This table gives calculated volume per atom and Young's modulus of 10 crystals of space group Pmm2. The calculations were done with PET-OMAD-S in UPET.

```
crystal	volume per atom (Å³)	Young's modulus (GPa)
GeSn2Pb5	37.07	31
Zn3Ag3Sn2	18.21	38
Al2InAuP4	21.58	43
In4SbAs2P	28.92	61
Si5Sn3	24.86	75
Ga3InSbP3	23.23	84
Ga3BSbP3	19.40	116
Ti2NbAl5	15.75	178
CuRu3	12.95	312
TaWMo2N4	10.13	384
```

In general, the Young's modulus decreases as the volume per atom increases, though not in every case. Si5Sn3 and Zn3Ag3Sn2 go against this. Si5Sn3 has the larger volume per atom (24.86 Å³ against 18.21 Å³), yet its Young's modulus, 75 GPa, is higher than that of Zn3Ag3Sn2, 38 GPa. The largest volume per atom belongs to GeSn2Pb5 with 37.07 Å³, the smallest volume per atom to TaWMo2N4 with 10.13 Å³.